This memo covers 11 crystals of space group R3. Their band gap, density and volume per atom were calculated with GPAW 26.7.0 using PBEsol, and the results are tabulated below. The mean atomic mass is derived from the formula, not from the calculations.

```
crystal        band gap (eV)  mean atomic mass (u)  density (g/cm³)  volume per atom (Å³)
Mg2Zn3CdO6             1.194                 37.76            5.034                12.456
Ru3WGe4                0.000                 97.20           11.227                14.376
AlIn3O6                1.730                 46.74            6.719                11.552
Pt3TeO6                0.000                 80.88           10.388                12.930
Co3RuSi4               0.000                 48.78            7.160                11.312
NiSnBi2O6              0.835                 69.14            8.878                12.931
HfZn2SiO6              3.434                 43.33            7.201                 9.992
Sr2CaGa3Ge3H3          0.390                 53.78            4.892                18.255
Os4Si3Ge               0.430                114.73           13.961                13.645
HfZn2SnO6              2.654                 52.40            7.644                11.382
TiRu2BiO6              0.000                 55.50            7.998                11.522
```

Crystals whose mean atomic mass is higher mostly show a higher density as well. This does not hold for every pair. Sr2CaGa3Ge3H3 has the higher mean atomic mass (53.78 u against 43.33 u for HfZn2SiO6), yet its density is lower: 4.892 g/cm³ against 7.201 g/cm³. Although the atoms of Sr2CaGa3Ge3H3 are heavier than those of HfZn2SiO6, Sr2CaGa3Ge3H3 is less dense. The reason is its larger volume per atom, 18.255 Å³ compared with 9.992 Å³. The density ranges from 4.892 g/cm³ for Sr2CaGa3Ge3H3 to 13.961 g/cm³ for Os4Si3Ge. The 3 crystals that contain germanium have a mean density of 10.027 g/cm³, against 7.628 g/cm³ for the remainder. Measured band gaps are usually larger than those obtained with PBEsol.